For 8 point defects in crystals that contain selenium, the outward shift of the neighbours and defect formation energy were obtained from PET-OMat-S calculations carried out with UPET 0.3.1, and the results are collected in the following table.

```
crystal      crystal structure                                                                     defect  mean outward shift of neighbours (Å)  defect formation energy (eV)
Lu4Se3S                  Pm-3m                                Lu vacancy (next to 6 Se), cell of 31 atoms                                -0.076                         -0.58
Ni4As3Se5                   R3                          As-on-Se antisite (site 3 of 3), cell of 24 atoms                                -0.015                         -0.21
Cd2SeS                   P-4m2  S-on-Se antisite, +3% biaxial strain in the (001) plane, cell of 32 atoms                                -0.086                         -0.03
ZnHg3Te2Se2                 Cm                                        Te-on-Zn antisite, cell of 32 atoms                                 0.232                          1.82
SnSeS                      R3m                          Se-on-Sn antisite (site 2 of 2), cell of 24 atoms                                -0.043                          1.88
Cd2TeSe                   P3m1                                               Te vacancy, cell of 35 atoms                                -0.325                          2.13
Pb4SeS3                  Pm-3m                 Se-on-Pb antisite (next to 4 S and 2 Se), cell of 32 atoms                                 0.037                          2.56
Zn4CdSeS4                  R3m                                  S vacancy (site 1 of 4), cell of 29 atoms                                -0.205                          3.60
```

Knowing the outward shift of the neighbours of a crystal in the table gives little indication of its defect formation energy. Of all the entries, the Te-on-Zn antisite in ZnHg3Te2Se2 shows the largest outward shift of the neighbours (0.232 Å) and the Te vacancy in Cd2TeSe the smallest (-0.325 Å). The defects are neutral, and their energies refer to atoms exchanged with the pure elements.